**Calculated distance to the site's neighbours and change in volume per atom for point defects in crystals that contain selenium**

Below you'll find distance to the site's neighbours and change in volume per atom of 15 point defects in crystals that contain selenium, as calculated with PBEsol in VASP.

\begin{tabular}{lrrrr}
\hline
crystal & crystal structure & defect & mean distance to neighbours (Å) & change in volume (\%) \\
\hline
Pb8Te4Se3S & C2/m & 25\% Bi & 3.19 & -0.489 \\
Ag2Se & P2\_12\_12\_1 & Hg-doped, cell of 24 atoms & 3.00 & 1.400 \\
CaSe & rock salt & As-doped, cell of 32 atoms & 2.94 & 0.188 \\
Pb2SeS & R-3m & 14.3\% P & 2.89 & -0.720 \\
Mg3TeSeS & P3m1 & Sb-doped, cell of 24 atoms & 2.84 & 1.970 \\
Li2Mg3As2Se & P4/mmm & 8.33\% Sb & 2.83 & 1.685 \\
Hg4Te3Se & P-43m & 8.33\% Sb & 2.71 & -0.454 \\
MgPbSeS & R3m & Au-doped, cell of 28 atoms & 2.70 & 0.372 \\
InAgSe2 & P3m1 & Te-doped, cell of 36 atoms & 2.68 & 1.141 \\
Cu2ZnSnSe4 & I-42m & In-doped, cell of 32 atoms & 2.59 & -0.214 \\
CuBiSeO & P4/nmm & Sb-doped, cell of 32 atoms & 2.58 & 2.143 \\
ZnSe & wurtzite & Sb-doped, +0.75\% biaxial strain in the (0001) plane, cell of 36 atoms & 2.56 & 1.036 \\
Cr2Se3 & R-3 & 12.5\% Co & 2.43 & -4.044 \\
Cu2SeBr & R3m & 25\% Cl & 2.37 & -1.771 \\
Zn2SeS & R3m & Al-doped, cell of 28 atoms & 2.35 & 1.871 \\
\hline
\end{tabular}

The largest distance to the site's neighbours in the table belongs to Pb8Te4Se3S with 25% Bi at 3.19 Å, and the smallest to Al-doped Zn2SeS at 2.35 Å. For these crystals, knowing the change in volume per atom tells you little about the distance to the site's neighbours. The 3 crystals that contain lead have a mean distance to the site's neighbours of 2.93 Å, the others one of 2.66 Å.